Crystals of space group Immm that contain tellurium, computed lattice parameter b, density and mean nearest-neighbour distance

This table covers 13 crystals of space group Immm that contain tellurium. The columns give lattice parameter b, density and mean nearest-neighbour distance, calculated with PBE in VASP 6.6.1. The mean atomic mass follows directly from the formula. It was not calculated. The volumes here come from PBE. They are usually slightly larger than measured, and the densities slightly lower. Whether all these crystals can be made is not shown by this kind of calculation. Some are known only on paper.

| crystal | mean atomic mass (u) | b (Å) | density (g/cm³) | mean nearest-neighbour distance (Å) |
|---|---|---|---|---|
| GaIn2Te3 | 114 | 6.2321 | 6.401 | 3.067 |
| SnPb2TeS2 | 121 | 6.1682 | 6.948 | 2.999 |
| ScSbTe3 | 110 | 6.2380 | 5.846 | 2.961 |
| Rb2NiTe2 | 97 | 8.1809 | 4.612 | 3.015 |
| HgPb2Te3 | 166 | 6.4646 | 8.287 | 3.178 |
| SnPb2TeSe2 | 136 | 6.2794 | 7.345 | 3.088 |
| InSbTe3 | 124 | 6.2734 | 6.444 | 3.085 |
| Sr2NiTeO6 | 46 | 5.5177 | 5.068 | 2.084 |
| ZnPb2TeSe2 | 128 | 6.1057 | 7.604 | 2.929 |
| BiSbTe3 | 143 | 6.4318 | 7.092 | 3.122 |
| Ge2SnTeSe2 | 92 | 5.9966 | 5.824 | 2.879 |
| Ge2SnTe3 | 108 | 6.1594 | 6.150 | 3.021 |
| GaSbTe3 | 115 | 6.1544 | 6.331 | 3.029 |

Sorted by mean nearest-neighbour distance, the crystals show a mostly rising mean atomic mass. A crystal with a larger mean nearest-neighbour distance usually has a higher mean atomic mass. GaIn2Te3 does not follow this. Its mean nearest-neighbour distance is larger than that of ZnPb2TeSe2, 3.067 Å against 2.929 Å. Yet its mean atomic mass is lower: 114 u against 128 u. HgPb2Te3 has the largest mean nearest-neighbour distance in the table, 3.178 Å. The smallest mean nearest-neighbour distance belongs to Sr2NiTeO6, with 2.084 Å.